Calculated band gaps are given here for 12 crystals of three elements. The method is PBE+D3(BJ), and the program is GPAW. The structures used here come from an earlier relaxation with PBEsol. No calculation enters the mean atomic mass. It is fixed by the composition. Band gaps from PBE+D3(BJ) are typically too small compared with measurement.

| crystal | mean atomic mass (u) | band gap (eV) |
|---|---|---|
| MgGaCd (I-4m2) | 69 | 0.00 |
| NaPF6 (Fm-3m) | 21 | 7.24 |
| SiGeO4 (P2_1/c) | 27 | 2.80 |
| Li4SeS (P4/mmm) | 23 | 3.83 |
| Al5GaP6 (P3m1) | 33 | 1.53 |
| CsPbBr3 (I4/mcm) | 116 | 1.69 |
| BaCa3O4 (C2/m) | 40 | 3.01 |
| ZnSiN2 (Pna2_1) | 30 | 3.44 |
| GaAlAs2 (R3m) | 62 | 0.94 |
| MgZn3S4 (Pm) | 44 | 2.41 |
| CdZnS2 (P-4m2) | 60 | 1.52 |
| Si2Ge3C (P3m1) | 48 | 0.00 |

- The mean band gap is 0.82 eV for crystals that contain gallium. There are 3 of them. The remaining crystals average 2.88 eV.
- The band gap and the mean atomic mass tend to move in opposite directions in this table.
- Compare CsPbBr3 with Si2Ge3C. The band gap of CsPbBr3 is larger: 1.69 eV against 0.00 eV. The mean atomic mass of CsPbBr3 is higher: 116 u against 48 u.
- MgZn3S4 and Al5GaP6 form another exception. MgZn3S4 has the larger band gap of the two, at 2.41 eV against 1.53 eV. Its mean atomic mass, however, is higher than that of Al5GaP6, at 44 u against 33 u.